## Effective electron mass, minimum direct gap and electronic permittivity of crystals of space group Pmmm

The table below lists 13 crystals of space group Pmmm with their effective electron mass, minimum direct gap and electronic permittivity, all of them calculated with PBEsol in VASP.

```
crystal	electron mass (mₑ)	minimum direct gap (eV)	electronic relative permittivity
MgAgHBr2	0.32	2.222	5.04
Si3SnO8	0.35	3.038	3.76
RbMgHBr2	0.37	4.003	3.44
KMgHBr2	0.37	4.260	3.40
KNaTaNbO6	0.39	1.855	5.85
BaSrZrHfO6	0.47	3.437	4.69
Zr2SiSnO8	0.50	1.621	4.66
HfSi2GeO8	0.52	1.754	4.22
Mg3ZnF8	0.55	5.349	2.12
ZrSiO4	0.62	1.440	4.72
KAlAgF5	0.65	3.187	2.20
Mg3HgF8	0.70	2.965	2.32
ZrHfO4	0.75	3.599	4.94
```

In this table the effective electron mass and the electronic permittivity don't show any clear relation to each other. If you run down the column, ZrHfO4 has the largest effective electron mass at 0.75 mₑ, and MgAgHBr2 has the smallest at 0.32 mₑ.